For 8 crystals of space group Cmcm, we compute the density and mean nearest-neighbour distance with rSCAN, using VASP, and collect the results in the table below. Unlike the other columns, the mean atomic mass is not a calculated result but follows from the formula.

<table>
<tr><th>crystal</th><th>mean atomic mass (u)</th><th>density (g/cm³)</th><th>mean nearest-neighbour distance (Å)</th></tr>
<tr><td>TaNbO5</td><td>50.6</td><td>4.5</td><td>1.9040</td></tr>
<tr><td>TiB</td><td>29.3</td><td>4.6</td><td>2.0829</td></tr>
<tr><td>NbB</td><td>51.9</td><td>7.5</td><td>2.1499</td></tr>
<tr><td>HfB</td><td>94.7</td><td>12.2</td><td>2.2060</td></tr>
<tr><td>YRe2SiC</td><td>100.3</td><td>10.7</td><td>2.2009</td></tr>
<tr><td>MnBiO4</td><td>54.7</td><td>7.8</td><td>1.9059</td></tr>
<tr><td>CrB</td><td>31.4</td><td>6.3</td><td>1.9566</td></tr>
<tr><td>Re3B</td><td>142.4</td><td>19.2</td><td>2.2269</td></tr>
</table>

Most crystals follow one pattern here: the larger the mean nearest-neighbour distance, the higher the density. TiB does not follow this trend. Its mean nearest-neighbour distance is larger than that of MnBiO4 (2.0829 Å against 1.9059 Å), but its density is lower (4.6 g/cm³ against 7.8 g/cm³).